**Calculated maximum zone-centre phonon frequency without LO shift, mean nearest-neighbour distance and minimum optical phonon frequency for crystals of space group Pnnm**

The table below lists maximum zone-centre phonon frequency without LO shift, mean nearest-neighbour distance and minimum optical phonon frequency for 10 crystals of space group Pnnm, calculated with SevenNet-0 in SevenNet 0.13.0.

```
crystal    max. phonon at Γ, no LO shift (cm⁻¹)  mean nearest-neighbour distance (Å)  min. optical phonon at Γ (cm⁻¹)
MgCl2                                    285.03                               2.4965                               41
Ca3In2P4                                 289.81                               2.6948                               39
RuAs2                                    228.48                               2.4804                               64
CaCl2                                    235.51                               2.7627                               22
CoCuSn2                                  228.99                               2.6013                               47
Ca3In2Bi4                                130.32                               3.0985                               15
Ca3In2Sb4                                145.74                               2.9899                               12
NiCuSn2                                  228.60                               2.6016                               33
AlGaCu2O4                                750.01                               1.8984                               52
CoB4                                     915.82                               1.7650                               93
```

Crystals with a higher minimum optical phonon frequency tend to have a smaller mean nearest-neighbour distance, though not in every case. Ca3In2P4 and NiCuSn2 go against this tendency. Ca3In2P4 has the higher minimum optical phonon frequency (39 cm⁻¹ against 33 cm⁻¹), yet its mean nearest-neighbour distance is larger (2.6948 Å against 2.6016 Å). Of all entries, Ca3In2Bi4 shows the largest mean nearest-neighbour distance (3.0985 Å) and CoB4 the smallest (1.7650 Å).